# Mean nearest-neighbour distance and band gap in a set of crystals of space group C2/m that contain tellurium

The following table contains calculated values: the mean nearest-neighbour distance and band gap of 19 crystals of space group C2/m that contain tellurium, obtained with PBE in CP2K 2026.2.

| crystal | mean nearest-neighbour distance (Å) | band gap (eV) |
|---|---|---|
| RbKLa2Te4 | 3.3575 | 1.499 |
| K2LaYTe4 | 3.2491 | 1.361 |
| CdPb5Te6 | 3.2038 | 0.652 |
| K2LaScTe4 | 3.1691 | 1.064 |
| K2LaAlTe4 | 3.1211 | 0.255 |
| Pb4Te2SeS | 3.1097 | 0.627 |
| Te | 3.1050 | 0.000 |
| Pb4TeSe2S | 3.0944 | 0.411 |
| GeSnTe2 | 3.0681 | 0.231 |
| Ge4Sn3Te7 | 3.0543 | 0.168 |
| Ge3Sn2Te5 | 3.0362 | 0.202 |
| Pb2TeS | 3.0286 | 0.621 |
| Sn4TeSeS2 | 2.9799 | 0.000 |
| Cd5HgTe6 | 2.8883 | 0.000 |
| InCuTe2 | 2.8858 | 0.000 |
| Ta3Te4 | 2.7968 | 0.000 |
| IrTe2 | 2.6793 | 0.000 |
| PdTeSe | 2.6247 | 0.000 |
| Bi4TeSeO4 | 2.5671 | 0.000 |

Although the mean nearest-neighbour distance is almost equal for Pb4Te2SeS (3.1097 Å) and Te (3.1050 Å), the band gap differs markedly, at 0.627 eV against 0.000 eV. On the whole, the crystals with the larger mean nearest-neighbour distance are also those with the larger band gap. Compare Te with Pb2TeS. The mean nearest-neighbour distance is larger for Te (3.1050 Å, against 3.0286 Å), while the band gap of Te is smaller (0.000 eV, against 0.621 eV). For the 4 crystals that contain potassium, the band gap averages 1.045 eV, against 0.194 eV for the other crystals.